Below are r2SCAN results for 7 point defects in crystals that contain sodium. The calculations were run in the unnamed plane-wave code and give the density of states near the Fermi level, defect formation energy and maximum shift of a host atom of each crystal.

| crystal | crystal structure | defect | DOS within 0.4 eV of the Fermi level (states/eV per atom) | defect formation energy (eV) | max. shift of a host atom (Å) |
|---|---|---|---|---|---|
| NaLiGa8 | C2/m | Li interstitial, cell of 31 atoms | 0.18 | -0.171 | 1.3 |
| Ba2NaTa3O9 | P-3m1 | Ba interstitial, cell of 31 atoms | 0.21 | 10.569 | 0.7 |
| NaAu2 | I4_1/amd | Au vacancy, −0.5% biaxial strain in the (001) plane, cell of 23 atoms | 0.26 | 0.455 | 0.1 |
| NaCu2 | cubic Laves | Cu vacancy, cell of 47 atoms | 0.26 | 0.829 | 0.1 |
| NaPt3B | P6/mmm | Na vacancy (14-fold site), cell of 29 atoms | 0.28 | 1.651 | 0.4 |
| NaTiWO4 | – | Na vacancy, sheet, cell of 27 atoms | 0.28 | 0.342 | 0.1 |
| NaTiO2 | R3m | O vacancy (3-fold site), cell of 27 atoms | 0.46 | 6.205 | 0.1 |

In this table, the maximum shift of a host atom mostly falls as the density of states near the Fermi level rises. A few crystals may depart from this. Compare the Na vacancy in NaPt3B with the Au vacancy in NaAu2. The density of states near the Fermi level is 0.28 states/eV per atom for the Na vacancy in NaPt3B and 0.26 states/eV per atom for the Au vacancy in NaAu2. The maximum shift of a host atom, however, is 0.4 Å for the Na vacancy in NaPt3B and 0.1 Å for the Au vacancy in NaAu2, so that of the Na vacancy in NaPt3B is larger. The density of states near the Fermi level of the O vacancy in NaTiO2 is the highest in this set, at 0.46 states/eV per atom. At the other end, the Li interstitial in NaLiGa8 has a density of states near the Fermi level of 0.18 states/eV per atom.